### Table of maximum atomic spin moment and band gap on the k-point mesh for crystals of space group Imma

This table holds calculated maximum atomic spin moment and band gap on the k-point mesh for 12 crystals of space group Imma. The method is r2SCAN, the program VASP. Before these calculations, all structures had been relaxed with PBE+U. Gaps under 0.1 eV are given as zero. The mean atomic mass follows directly from each formula.

| crystal | mean atomic mass (u) | max. spin moment of an atom (μB) | gap on the k-point mesh (eV) |
|---|---|---|---|
| Mn3TlF7 | 45.65 | 4.62 | 2.13 |
| Li2FeCoF7 | 23.79 | 4.27 | 0.24 |
| NbFeO2F2 | 36.46 | 3.62 | 0.00 |
| LiVAlO4 | 21.27 | 0.94 | 0.71 |
| CrFe2O4 | 32.53 | 3.94 | 0.00 |
| Na2MnCuF7 | 27.04 | 3.77 | 0.00 |
| LiZrVO4 | 30.44 | 1.78 | 0.36 |
| Li2NiAs2O7 | 27.87 | 1.68 | 1.33 |
| LiVPdO4 | 32.61 | 0.00 | 1.11 |
| KCdNiF6 | 36.02 | 0.91 | 1.41 |
| Na2MnAlF7 | 23.72 | 4.62 | 3.37 |
| KAlCoF6 | 26.56 | 2.77 | 1.79 |

In this table, maximum atomic spin moment and mean atomic mass show no clear relation. Averaged over the 3 crystals that contain vanadium, the maximum atomic spin moment is 0.91 μB, against 3.36 μB for the others.